**Notes on crystals of space group P-43m that contain phosphorus: lattice parameters a**

The table below covers 7 crystals of space group P-43m that contain phosphorus. Its columns give the lattice parameters a. None of these values was measured. They come from PBE calculations in VASP. The mean atomic mass is not a calculated result. It follows from the formula.

```
crystal	mean atomic mass (u)	a (Å)
Ga4Bi3P	117.1	6.21
Ga4Sb3P	84.4	6.04
Ga4As3P	66.8	5.69
Mo3P4	58.8	4.94
MoB3P4	31.5	4.83
IrB3P4	43.6	4.76
Ga4P	62.0	4.71
```

Compare the lattice parameter a with the mean atomic mass. On the whole, a larger lattice parameter a comes with a higher mean atomic mass. MoB3P4 and Ga4P break the pattern. MoB3P4 has the larger lattice parameter a, at 4.83 Å against 4.71 Å. Its mean atomic mass, 31.5 u, is lower than the 62.0 u of Ga4P. In the series Ga4As3P 5.69 Å, Ga4Sb3P 6.04 Å, Ga4Bi3P 6.21 Å, one element moves down its group. The lattice parameter a goes up every time. Among the crystals that contain gallium, 4 in all, the mean lattice parameter a is 5.66 Å. Among the others it is 4.84 Å.